For 8 carbon-doped crystals, the table gives the maximum atomic spin moment, distance to the site's neighbours and gap between filled and empty levels that the unnamed code yields at the PBEsol level.

```json
[
  {"crystal": "Mg3BN3", "crystal structure": "P4/mmm", "defect": "C-doped, cell of 56 atoms", "max. spin moment of an atom (μB)": 0.40, "mean distance to neighbours (Å)": 2.183, "gap between filled and empty levels (eV)": 0.000},
  {"crystal": "ScTaO4", "crystal structure": "P2/c", "defect": "C-doped, cell of 24 atoms", "max. spin moment of an atom (μB)": 1.00, "mean distance to neighbours (Å)": 2.180, "gap between filled and empty levels (eV)": 0.669},
  {"crystal": "MgScGaSnN4", "crystal structure": "Pm", "defect": "C-doped, +3.6% biaxial strain in the (100) plane, cell of 32 atoms", "max. spin moment of an atom (μB)": 0.39, "mean distance to neighbours (Å)": 2.106, "gap between filled and empty levels (eV)": 0.372},
  {"crystal": "SrTiO3", "crystal structure": "cubic perovskite", "defect": "C-doped, cell of 40 atoms", "max. spin moment of an atom (μB)": 0.93, "mean distance to neighbours (Å)": 2.034, "gap between filled and empty levels (eV)": 0.000},
  {"crystal": "AlN", "crystal structure": "wurtzite", "defect": "C-doped, +2.4% biaxial strain in the (0001) plane, cell of 48 atoms", "max. spin moment of an atom (μB)": 0.33, "mean distance to neighbours (Å)": 1.976, "gap between filled and empty levels (eV)": 0.410},
  {"crystal": "Si2GeN4", "crystal structure": "Pm", "defect": "C-doped, cell of 28 atoms", "max. spin moment of an atom (μB)": 0.36, "mean distance to neighbours (Å)": 1.823, "gap between filled and empty levels (eV)": 0.364},
  {"crystal": "Si3N4", "crystal structure": "I-43d", "defect": "C-doped, cell of 28 atoms", "max. spin moment of an atom (μB)": 0.36, "mean distance to neighbours (Å)": 1.822, "gap between filled and empty levels (eV)": 0.730},
  {"crystal": "Si5GeN8", "crystal structure": "Pm", "defect": "C-doped, cell of 42 atoms", "max. spin moment of an atom (μB)": 0.36, "mean distance to neighbours (Å)": 1.812, "gap between filled and empty levels (eV)": 0.495}
]
```

The table places C-doped ScTaO4 at the top in maximum atomic spin moment, with 1.00 μB, and C-doped AlN at the bottom, with 0.33 μB. A larger maximum atomic spin moment tends to go with a larger distance to the site's neighbours in this set. C-doped Si3N4 and C-doped AlN run against this tendency: C-doped Si3N4 has the larger maximum atomic spin moment of the two (0.36 μB against 0.33 μB), yet its distance to the site's neighbours, 1.822 Å, is smaller than that of C-doped AlN, 1.976 Å. The mean maximum atomic spin moment reaches 0.36 μB among the 3 crystals that contain silicon and 0.61 μB among the rest.